The calculations used PBEsol as implemented in VASP. They were carried out for 10 films with (110) faces. The table gives the resulting mean nearest-neighbour distance, minimum direct gap and electron affinity.

| crystal | crystal structure | film | mean nearest-neighbour distance (Å) | minimum direct gap (eV) | electron affinity (eV) |
|---|---|---|---|---|---|
| Pb2TeSe(110) | P4mm | 12.7 Å | 2.93 | 0.6 | 3.938 |
| NaBr(110) | rock salt | 12.6 Å | 2.90 | 3.6 | 2.331 |
| SrS(110) | – | 8 Å, Sr at the surface | 2.86 | 2.3 | 1.940 |
| CdTe(110) | – | 9 Å, Te at the surface | 2.77 | 1.4 | 3.854 |
| HgTe(110) | zinc blende | 9.2 Å | 2.76 | 0.6 | 4.275 |
| InAlSb2(110) | I-42d | 4.5 Å | 2.67 | 1.3 | 3.787 |
| CdSe(110) | – | 9 Å, Se at the surface | 2.59 | 1.4 | 4.363 |
| InP(110) | zinc blende | 18.7 Å | 2.53 | 0.9 | 4.250 |
| InN(110) | zinc blende | 7.1 Å | 2.10 | 0.7 | 4.710 |
| Zr3W2O10(110) | – | 7 Å, W at the surface | 1.94 | 0.4 | 4.654 |

The largest minimum direct gap in the table belongs to NaBr(110), with 3.6 eV. The smallest belongs to Zr3W2O10(110), with 0.4 eV. Crystals with a larger minimum direct gap mostly have a smaller electron affinity. Compare CdSe(110) with Pb2TeSe(110). CdSe(110) has the larger minimum direct gap of the two, 1.4 eV against 0.6 eV. Its electron affinity is still larger, 4.363 eV against 3.938 eV. This pair is an exception.